Crystals of space group P-6m2, calculated density and volume per atom

For 9 crystals of space group P-6m2, the table gives the density and volume per atom, as calculated with CHGNet 0.3.0 in the chgnet package. Unlike the other columns, the mean atomic mass is not a result of the calculations but of the formula.

\begin{tabular}{lrrr}
\hline
crystal & density (g/cm³) & mean atomic mass (u) & volume per atom (Å³) \\
\hline
TaW2N3 & 15.5 & 98 & 10.553 \\
HfWN2 & 14.6 & 98 & 11.070 \\
Sc4CdPb & 5.9 & 83 & 23.383 \\
HfMoN2 & 11.8 & 76 & 10.672 \\
Co3Rh & 9.7 & 70 & 11.951 \\
TaCrC2 & 9.2 & 64 & 11.549 \\
Ni2SeS & 6.7 & 57 & 14.258 \\
In2CuSnO6 & 6.5 & 51 & 13.032 \\
Ti4AlInO2 & 5.4 & 46 & 14.141 \\
\hline
\end{tabular}

Sc4CdPb has the largest volume per atom in the table, 23.383 Å³, and TaW2N3 the smallest, 10.553 Å³. Volume per atom and density mostly run opposite: a larger volume per atom usually means a lower density.

An exception: the volume per atom of HfWN2 is larger than that of HfMoN2 (11.070 Å³ against 10.672 Å³), but its density is higher (14.6 g/cm³ against 11.8 g/cm³). HfWN2 has the larger volume per atom but is still the denser of the two. The reason is that its atoms are heavier on average: 98 u against 76 u for HfMoN2. Density is the mean atomic mass divided by the volume per atom, so the heavier atoms outweigh the larger volume. Of the crystals, 3 contain nitrogen. Their mean volume per atom is 10.765 Å³, against 14.719 Å³ for the others.